# Band gap and effective electron mass across crystals that contain yttrium

For 13 crystals that contain yttrium, we calculated the band gap and effective electron mass. The calculations used LDA and were carried out in CP2K.

```
crystal	structure	band gap (eV)	electron mass (mₑ)
LaYV2O8	I-4	2.736	1.8
YScB2O6	R-3	4.615	1.4
Y2O3	P2_1/m	2.624	1.0
YAlO3	cubic perovskite	2.803	0.4
YScGa2N4	Cm	1.342	0.4
Y3AlInN5	R3m	0.894	0.4
YScAl2N4	R-3m	0.365	0.3
YScInN3	I4mm	0.481	0.3
YMgGaSnN4	Pm	0.998	0.2
YScIn2N4	P-1	1.068	0.2
Y2In5N7	R-3m	0.894	0.1
Y2InN3	Pmmm	0.538	0.1
YAlGa2As4	Pm	0.393	0.1
```

YScB2O6 has the largest band gap in the table. The smallest belongs to YScAl2N4. The effective electron mass and the band gap mostly move together. A larger effective electron mass usually comes with a larger band gap. The tendency does not hold for YScAl2N4 and Y2In5N7. Of the two, YScAl2N4 has the larger effective electron mass, at 0.3 mₑ compared with 0.1 mₑ. But its band gap of 0.365 eV is smaller than the 0.894 eV of Y2In5N7. A similar case involves Y3AlInN5 and YScIn2N4. Here Y3AlInN5 has the larger effective electron mass of the two, 0.4 mₑ compared with 0.2 mₑ. But its band gap, 0.894 eV, is smaller than the 1.068 eV found for YScIn2N4. Crystals that contain oxygen number 4 here. They have a mean band gap of 3.195 eV, while the others have one of 0.775 eV.